The table lists outward shift of the neighbours, maximum shift of a host atom and defect formation energy for 12 point defects in crystals that contain mercury, all calculated with PET-MAD-S 1.6 in UPET.

```
crystal	crystal structure	defect	mean outward shift of neighbours (Å)	max. shift of a host atom (Å)	defect formation energy (eV)
LiHg3	P6_3/mmc	Li-on-Hg antisite, cell of 24 atoms	-0.08	0.4	-0.88
Hg3Te2Br2	I2_13	Br-on-Te antisite, cell of 28 atoms	0.19	0.4	0.09
YHg	CsCl type	Hg vacancy, cell of 31 atoms	-0.02	0.1	0.55
LaHg	CsCl type	La vacancy, cell of 31 atoms	0.06	0.2	0.60
NaScCdHg	P4mm	Na-on-Cd antisite, cell of 32 atoms	0.04	0.1	0.69
ZnHg2Te3	C2	Hg vacancy, −2% biaxial strain in the (100) plane, cell of 23 atoms	-0.17	0.5	0.87
BaHg	CsCl type	Hg vacancy, cell of 31 atoms	0.01	0.0	1.18
Hg4TeS3	P-43m	Te vacancy, cell of 31 atoms	-0.56	0.9	1.54
Hg2TeSe	R3m	Hg vacancy (next to 3 Se and 1 Te), cell of 27 atoms	-0.15	0.3	1.56
ZnCd2HgSe4	P3m1	Se vacancy (next to 1 Cd and 3 Hg), cell of 31 atoms	-0.13	1.1	1.65
MgCd2Hg3Te6	P3m1	Cd vacancy (site 2 of 2), cell of 35 atoms	-0.25	0.4	2.55
CdHg3Se4	P-42m	Cd vacancy, −0.5% biaxial strain in the (001) plane, cell of 31 atoms	-0.27	0.3	2.76
```

- Of all entries, the Cd vacancy in CdHg3Se4 comes out with the highest defect formation energy (2.76 eV) and the Li-on-Hg antisite in LiHg3 with the lowest defect formation energy (-0.88 eV).
- On the whole, outward shift of the neighbours and defect formation energy move in opposite directions. Where the outward shift of the neighbours is larger, the defect formation energy is mostly lower.
- Compared with the Li-on-Hg antisite in LiHg3, the La vacancy in LaHg has a larger outward shift of the neighbours, 0.06 Å against -0.08 Å, and nevertheless a higher defect formation energy, 0.60 eV against -0.88 eV.
- The 4 crystals that contain cadmium have a mean defect formation energy of 1.91 eV, against 0.69 eV for the rest.